The table below lists the band gaps of 10 crystals that contain nitrogen, calculated with PBE0@PBE in GPAW. The calculations were performed on structures that had been relaxed with PBEsol beforehand. It should be added that the mean atomic mass follows from the formula alone and is not an outcome of the calculations.

\begin{tabular}{lrrr}
\hline
crystal & structure & mean atomic mass (u) & band gap (eV) \\
\hline
AlGaB2N4 & Amm2 & 21.8 & 5.1 \\
LaN3O9 & C222\_1 & 25.0 & 3.2 \\
MgZnSi2N4 & P2\_1 & 25.2 & 5.9 \\
MgSnN2 & R-3m & 42.8 & 3.6 \\
YAlInN3 & I4mm & 45.5 & 2.7 \\
Y5GaN6 & P-6m2 & 49.9 & 2.6 \\
CsLiSnN2 & P-4m2 & 57.3 & 2.2 \\
CsReN2F2 & C2/c & 64.2 & 2.6 \\
Ta2NbN5 & Cmc2\_1 & 65.6 & 2.8 \\
La8Te3Se3N4 & Pm & 99.3 & 2.1 \\
\hline
\end{tabular}

- With a band gap of 5.9 eV, MgZnSi2N4 stands at the top of the set. La8Te3Se3N4 stands at the bottom, with 2.1 eV.
- Crystals with a larger band gap tend to have a lower mean atomic mass, although the trend is not without exceptions.
- One departure from the trend concerns Ta2NbN5 and Y5GaN6. With 2.8 eV against 2.6 eV, Ta2NbN5 has the larger band gap, but its mean atomic mass (65.6 u) is higher than that of Y5GaN6 (49.9 u).